### Table of crystals that contain silver with volume per atom, formation energy and density

For 7 crystals that contain silver I ran r2SCAN calculations in the unnamed plane-wave code. The table gives the resulting volume per atom, formation energy and density. The mean atomic mass is not computed. I derived it from the formula.

```
crystal	mean atomic mass (u)	volume per atom (Å³)	formation energy (eV/atom)	density (g/cm³)
InAgAu2 (P3m1)	154.16	18.91	-0.004	13.539
InAgPBr (P2/m)	83.39	22.75	-0.278	6.088
CaMgAlAgS4 (I-4)	40.93	23.80	-1.423	2.857
Al3Ag2 (P-3m1)	59.34	17.63	0.051	5.589
Ag8Au (I4/mmm)	117.77	17.30	-0.029	11.303
RbLuAg8Sb4 (C2/m)	115.03	22.99	-0.173	8.310
AgCl (Cmcm)	71.66	20.41	-0.614	5.829
```

Of all entries, CaMgAlAgS4 has the largest volume per atom (23.80 Å³) and Ag8Au the smallest (17.30 Å³). Where the formation energy is higher, the volume per atom is mostly smaller. One exception: RbLuAg8Sb4 has a higher formation energy than AgCl, −0.173 eV/atom against −0.614 eV/atom, but its volume per atom is larger, 22.99 Å³ against 20.41 Å³.